**A table of mean nearest-neighbour distance and surface energy for films that contain niobium**

All values in the table are calculated results: the mean nearest-neighbour distance and surface energy of 11 films that contain niobium, obtained with PET-MAD-S 1.6 in UPET 0.3.1.

```json
[
  {"crystal": "NbP2(100)", "crystal structure": "C2/m", "film": "7.7 Å", "mean nearest-neighbour distance (Å)": 2.400, "surface energy (J/m²)": 2.21},
  {"crystal": "TaNb2N3(10-10)", "crystal structure": "R32", "film": "8.8 Å", "mean nearest-neighbour distance (Å)": 2.144, "surface energy (J/m²)": 3.36},
  {"crystal": "Zr2NbCN2(010)", "crystal structure": "Imm2", "film": "9.0 Å", "mean nearest-neighbour distance (Å)": 2.188, "surface energy (J/m²)": 1.43},
  {"crystal": "TaNb3(110)", "crystal structure": "Fm-3m", "film": "9.4 Å", "mean nearest-neighbour distance (Å)": 2.767, "surface energy (J/m²)": 2.24},
  {"crystal": "NbWSi4(010)", "crystal structure": "P2_1/m", "film": "9.1 Å", "mean nearest-neighbour distance (Å)": 2.571, "surface energy (J/m²)": 2.20},
  {"crystal": "HfTa2NbO8(010)", "crystal structure": "Imm2", "film": "7.0 Å", "mean nearest-neighbour distance (Å)": 1.956, "surface energy (J/m²)": 0.98},
  {"crystal": "NbNi2Ge(100)", "crystal structure": "Pmmn", "film": "6.0 Å", "mean nearest-neighbour distance (Å)": 2.428, "surface energy (J/m²)": 2.17},
  {"crystal": "TiNbB2(100)", "crystal structure": "Pmn2_1", "film": "9.3 Å", "mean nearest-neighbour distance (Å)": 2.050, "surface energy (J/m²)": 3.42},
  {"crystal": "NbVN2(11-20)", "crystal structure": "P-6m2", "film": "5.7 Å", "mean nearest-neighbour distance (Å)": 1.999, "surface energy (J/m²)": 3.16},
  {"crystal": "Nb2W2Mo(100)", "crystal structure": "C2/m", "film": "13.2 Å", "mean nearest-neighbour distance (Å)": 2.648, "surface energy (J/m²)": 3.41},
  {"crystal": "TaNbC2(10-10)", "crystal structure": "R-3m", "film": "3.7 Å", "mean nearest-neighbour distance (Å)": 2.101, "surface energy (J/m²)": 3.02}
]
```

The surface energy and the mean nearest-neighbour distance do not seem to be connected in any clear way here. If we only looked at the surface energy, TaNb2N3(10-10) and Nb2W2Mo(100) would seem alike (3.36 J/m² and 3.41 J/m²), but the mean nearest-neighbour distance separates them clearly (2.144 Å against 2.648 Å). The highest surface energy we found belongs to TiNbB2(100), at 3.42 J/m². The lowest belongs to HfTa2NbO8(010), at 0.98 J/m².